### Films that contain nickel: density of states near the Fermi level and maximum atomic spin moment

This table holds calculated values of the density of states near the Fermi level and maximum atomic spin moment for 6 films that contain nickel. The calculations were done in VASP at the r2SCAN level. The crystal structures used here had been relaxed beforehand with LDA.

```json
[
  {"crystal": "Fe2CoNi(110)", "crystal structure": "P4/mmm", "film": "6.0 Å", "DOS within 0.2 eV of the Fermi level (states/eV per atom)": 0.639, "max. spin moment of an atom (μB)": 3.084},
  {"crystal": "Fe2CoNi2Pt(100)", "crystal structure": "–", "film": "12 Å, Pt at the surface", "DOS within 0.2 eV of the Fermi level (states/eV per atom)": 0.670, "max. spin moment of an atom (μB)": 2.789},
  {"crystal": "Ni2CuAg(001)", "crystal structure": "–", "film": "8 Å, Ag at the surface", "DOS within 0.2 eV of the Fermi level (states/eV per atom)": 0.797, "max. spin moment of an atom (μB)": 0.585},
  {"crystal": "FeCoNiPt(110)", "crystal structure": "P4mm", "film": "3.7 Å", "DOS within 0.2 eV of the Fermi level (states/eV per atom)": 0.835, "max. spin moment of an atom (μB)": 3.195},
  {"crystal": "FeCoNi(100)", "crystal structure": "C2/m", "film": "5.9 Å", "DOS within 0.2 eV of the Fermi level (states/eV per atom)": 0.886, "max. spin moment of an atom (μB)": 2.689},
  {"crystal": "Fe2Ni3(100)", "crystal structure": "C2/m", "film": "7.1 Å", "DOS within 0.2 eV of the Fermi level (states/eV per atom)": 0.896, "max. spin moment of an atom (μB)": 3.044}
]
```

We find no clear connection between the density of states near the Fermi level and the maximum atomic spin moment in these crystals. Among these crystals, FeCoNiPt(110) has the largest maximum atomic spin moment, at 3.195 μB, and Ni2CuAg(001) the smallest maximum atomic spin moment, at 0.585 μB.